**Computed distance to the site's neighbours, change in volume per atom and density of states near the Fermi level for point defects in crystals that contain platinum**

In this table, 9 point defects in crystals that contain platinum appear with their distance to the site's neighbours, change in volume per atom and density of states near the Fermi level. None of the numbers were measured. All were calculated with r2SCAN in VASP 6.6.1.

| crystal | crystal structure | defect | mean distance to neighbours (Å) | change in volume (%) | DOS within 0.4 eV of the Fermi level (states/eV per atom) |
|---|---|---|---|---|---|
| Ni3Pt | Cu3Au type | Au-doped, cell of 32 atoms | 2.6522 | 2.0 | 1.140 |
| BaPtSb | P-6m2 | Ga-doped, cell of 24 atoms | 2.4678 | -1.2 | 0.524 |
| PtBi2 | P31m | In-doped, cell of 27 atoms | 2.7609 | -0.9 | 0.396 |
| Co2NiPtSi4 | Pm | 12.5% Al | 2.5074 | 0.9 | 0.277 |
| BaPtGe | P2_13 | 12.5% K | 3.8008 | -0.2 | 0.343 |
| PdPt2IrSi4 | Pm | 12.5% Ge | 2.6252 | 1.2 | 0.228 |
| Pt2Ir2Si3Ge | Pm | 8.33% As | 2.6322 | 0.7 | 0.160 |
| PtIr7 | Cmmm | Co-doped, cell of 32 atoms | 2.6934 | -0.8 | 0.960 |
| PtSb2 | Pa-3 | Ir-doped, cell of 24 atoms | 2.6548 | -0.4 | 0.199 |

Knowing the distance to the site's neighbours of a crystal here says little about its change in volume per atom. At the top end of the distance to the site's neighbours range stands BaPtGe with 12.5% K with 3.8008 Å. The bottom end is Ga-doped BaPtSb with 2.4678 Å.